## Point defects in crystals that contain zirconium: gap between filled and empty levels and maximum shift of a host atom

This entry records gap between filled and empty levels and maximum shift of a host atom for 18 point defects in crystals that contain zirconium. None of the values are measured: each comes from a PBEsol calculation in the unnamed plane-wave code.

```
crystal      crystal structure                                      defect  gap between filled and empty levels (eV)  max. shift of a host atom (Å)
Ba2ZrTiO6                Fm-3m           Ba interstitial, cell of 31 atoms                                      0.00                           0.61
ZrTlCuN2                 P-4m2           Zr interstitial, cell of 41 atoms                                      0.00                           0.82
ZrHf2Ni4Sb4              I-42m           Sb interstitial, cell of 34 atoms                                      0.00                           0.22
ZrHfTeS3                     –   S-on-Te antisite, sheet, cell of 36 atoms                                      0.00                           0.07
ScZrAgSe4                 Imma                Zr vacancy, cell of 27 atoms                                      0.00                           0.25
Ce2ZrS6                  P-3m1                Ce vacancy, cell of 35 atoms                                      0.00                           0.43
BaSrZrTiO6               F-43m                Sr vacancy, cell of 39 atoms                                      0.00                           0.13
ZrTiPb2O6                 Pmm2         Ti-on-Pb antisite, cell of 30 atoms                                      0.06                           0.75
ZrTiO4                    P2/c                Ti vacancy, cell of 35 atoms                                      0.08                           0.63
ZrTi3O8                     P2  Ti vacancy (site 1 of 3), cell of 23 atoms                                      0.08                           0.71
ZrSi3Ge2N8                  Pm   N vacancy (site 1 of 8), cell of 41 atoms                                      0.15                           0.24
ZrHf2Te2S4                   –  Zr-on-Hf antisite, sheet, cell of 36 atoms                                      0.34                           0.02
ZrGeO4                  P4/nbm           Zr interstitial, cell of 25 atoms                                      0.47                           2.72
ZrO2                  P4_2/mnm                 O vacancy, cell of 23 atoms                                      0.56                           0.05
ZrHfSi2O8                 C2/m         Zr-on-Si antisite, cell of 36 atoms                                      2.82                           0.47
Zr2HfGeO8                   Pm   O vacancy (site 4 of 8), cell of 23 atoms                                      3.47                           0.85
ZrHfO4                      Pc         Zr-on-Hf antisite, cell of 24 atoms                                      3.92                           0.01
ZrHfGe2O8                  I-4            O interstitial, cell of 25 atoms                                      3.93                           0.93
```

The largest maximum shift of a host atom in the table belongs to the Zr interstitial in ZrGeO4 (2.72 Å), and the smallest to the Zr-on-Hf antisite in ZrHfO4 (0.01 Å). No obvious pattern links the gap between filled and empty levels of these crystals to their maximum shift of a host atom. Splitting the table, the 4 crystals that contain germanium average 1.19 Å in maximum shift of a host atom, and the rest average 0.37 Å.